## The work function and density of states near the Fermi level of films with (001) faces

Using Quantum ESPRESSO with PBE, the work function and density of states near the Fermi level were computed for 6 films with (001) faces. The table below summarises the results.

```json
[
  {"crystal": "Pt2Ir(001)", "crystal structure": "Immm", "film": "8.3 Å", "work function (eV)": 5.44, "DOS within 0.2 eV of the Fermi level (states/eV per atom)": 2.0},
  {"crystal": "Na3Au2Hg(001)", "crystal structure": "–", "film": "8 Å, Au at the surface", "work function (eV)": 3.14, "DOS within 0.2 eV of the Fermi level (states/eV per atom)": 0.4},
  {"crystal": "W2MoSi6(001)", "crystal structure": "Immm", "film": "14.5 Å", "work function (eV)": 4.93, "DOS within 0.2 eV of the Fermi level (states/eV per atom)": 0.4},
  {"crystal": "Zr2HfN3(001)", "crystal structure": "I4/mmm", "film": "20.6 Å", "work function (eV)": 2.14, "DOS within 0.2 eV of the Fermi level (states/eV per atom)": 0.3},
  {"crystal": "Mg2Zn(001)", "crystal structure": "C2/c", "film": "7.5 Å", "work function (eV)": 3.86, "DOS within 0.2 eV of the Fermi level (states/eV per atom)": 0.4},
  {"crystal": "In2Au(001)", "crystal structure": "–", "film": "14 Å, Au at the surface", "work function (eV)": 4.72, "DOS within 0.2 eV of the Fermi level (states/eV per atom)": 0.4}
]
```

The density of states near the Fermi level and the work function generally rose together: a higher density of states near the Fermi level mostly went with a larger work function. The largest work function in the table was that of Pt2Ir(001) (5.44 eV), and the smallest was that of Zr2HfN3(001) (2.14 eV).